# Band gap and effective electron mass for a set of crystals that contain oxygen

Using CP2K at the PBE+D3(BJ) level, we obtained the band gap and effective electron mass of 9 crystals that contain oxygen, as listed below. Each structure had been relaxed with PBEsol before the present calculations. Mean atomic masses were taken from the formulas and are not results of the calculations.

| crystal | structure | mean atomic mass (u) | band gap (eV) | electron mass (mₑ) |
|---|---|---|---|---|
| MgCO3 | R-3c | 16.9 | 5.029 | 1.2 |
| Al3GaO6 | R3 | 24.7 | 4.794 | 0.4 |
| BAsO4 | I-4 | 25.0 | 4.448 | 0.7 |
| KLaC2O6 | Pmn2_1 | 29.8 | 3.977 | 1.2 |
| GeO2 | P6_3/mmc | 34.9 | 2.849 | 0.3 |
| SnO2 | P6_3/mmc | 50.2 | 1.600 | 0.3 |
| GaIn3O6 | R32 | 51.0 | 1.341 | 0.2 |
| Cu2HIO | Pnma | 54.2 | 0.537 | 0.2 |
| Ag2HIO | Pnma | 71.9 | 1.259 | 0.3 |

The band gap ranges from 0.537 eV for Cu2HIO to 5.029 eV for MgCO3. Crystals with a larger band gap tend to have a lower mean atomic mass. One departure from this trend involves Ag2HIO and Cu2HIO: although the band gap of Ag2HIO is larger (1.259 eV versus 0.537 eV), its mean atomic mass, 71.9 u, is higher than that of Cu2HIO, 54.2 u.